## Calculated surface energy relative to the bulk and H2 and minimum direct gap of films with (11-20) faces

Ran 8 films with (11-20) faces in the unnamed plane-wave code with PBE. The table lists the resulting surface energy relative to the bulk and H2 and minimum direct gap.

| crystal | crystal structure | film | surface energy against bulk and H2 (J/m²) | minimum direct gap (eV) |
|---|---|---|---|---|
| Si3Sn(11-20) | R3m | 10.2 Å, H-capped | 0.08 | 1.02 |
| Si2Sn(11-20) | P3m1 | 6.2 Å, H-capped | 0.14 | 1.48 |
| Si3Ge(11-20) | P3m1 | 15.6 Å, H-capped | 0.18 | 1.21 |
| SiGe(11-20) | wurtzite | 11.9 Å, H-capped | 0.23 | 1.44 |
| SiGe4Sn(11-20) | P3m1 | 8.3 Å, H-capped | 0.24 | 1.13 |
| GeSn(11-20) | R-3m | 6.6 Å, H-capped | 0.29 | 0.75 |
| Ge3Sn(11-20) | R3m | 8.5 Å, H-capped | 0.33 | 0.69 |
| GeSn3(11-20) | P3m1 | 9.1 Å, H-capped | 0.40 | 0.58 |

Largest value of surface energy relative to the bulk and H2 is for GeSn3(11-20) (0.40 J/m²). Smallest is for Si3Sn(11-20) (0.08 J/m²). Most crystals here follow one pattern. The higher the surface energy relative to the bulk and H2, the smaller the minimum direct gap. A few break it.

SiGe(11-20) and Si3Sn(11-20) go against this. Surface energy relative to the bulk and H2: 0.23 J/m² for SiGe(11-20), 0.08 J/m² for Si3Sn(11-20). Minimum direct gap: 1.44 eV for SiGe(11-20), 1.02 eV for Si3Sn(11-20). So SiGe(11-20) has the higher surface energy relative to the bulk and H2 but the larger minimum direct gap. The 5 crystals that contain silicon average 0.17 J/m² in surface energy relative to the bulk and H2. The others average 0.34 J/m².